**Calculated mean nearest-neighbour distance, electron affinity and ionisation energy for films that contain potassium**

I calculated the mean nearest-neighbour distance, electron affinity and ionisation energy of 9 films that contain potassium with r2SCAN, using VASP, and the table lists the results.

```
crystal           crystal structure                   film  mean nearest-neighbour distance (Å)  electron affinity (eV)  ionisation energy (eV)
KMgNiIO6(11-20)                P312                  5.2 Å                               1.9562                     5.7                     6.2
K2PtBr6(111)                  Fm-3m                  5.8 Å                               2.6878                     4.7                     6.6
KSbS2(001)                     C2/c                 11.7 Å                               2.6077                     3.2                     4.9
KSn2AsBr2(11-20)              P-6m2                  4.2 Å                               2.8722                     3.1                     4.6
KCdSb(100)                   P4/nmm                  9.6 Å                               3.0900                     2.5                     3.3
KYS2(11-20)                    R-3m                  4.1 Å                               2.7356                     2.0                     5.6
KI(001)                           –  8 Å, K at the surface                               3.4440                     1.5                     5.9
K4HgP2(11-20)                  R-3m                  5.6 Å                               2.8498                     1.3                     2.1
KCl(110)                  CsCl type                 10.6 Å                               3.2335                     0.8                     5.8
```

No crystal here exceeds the mean nearest-neighbour distance of KI(001), which is 3.4440 Å, and none falls below that of KMgNiIO6(11-20), which is 1.9562 Å. On the whole, the mean nearest-neighbour distance is smaller where the electron affinity is larger. KSn2AsBr2(11-20) has a larger electron affinity than KYS2(11-20) (3.1 eV against 2.0 eV), yet its mean nearest-neighbour distance is larger: 2.8722 Å against 2.7356 Å.